Crystals of space group P2_1 that contain oxygen: lattice parameter c, lattice parameter b and volume per atom

Given: the lattice parameter c, lattice parameter b and volume per atom of 7 crystals of space group P2_1 that contain oxygen, as calculated with PET-OMAD-S in UPET.

```
crystal  c (Å)  b (Å)  volume per atom (Å³)
SiGeN2O  5.381  4.989                  12.9
HfTiO4   5.121  5.016                  10.4
HfWO4    5.221  5.048                  10.8
ZrMoO4   5.126  5.130                  10.8
SnSiO4   7.503  7.459                  17.5
WMoO6    7.411  7.568                  13.7
CrWO6    6.991  7.590                  13.0
```

The volume per atom ranges from 10.4 Å³ for HfTiO4 to 17.5 Å³ for SnSiO4. As a tendency, the volume per atom is larger where the lattice parameter c is larger.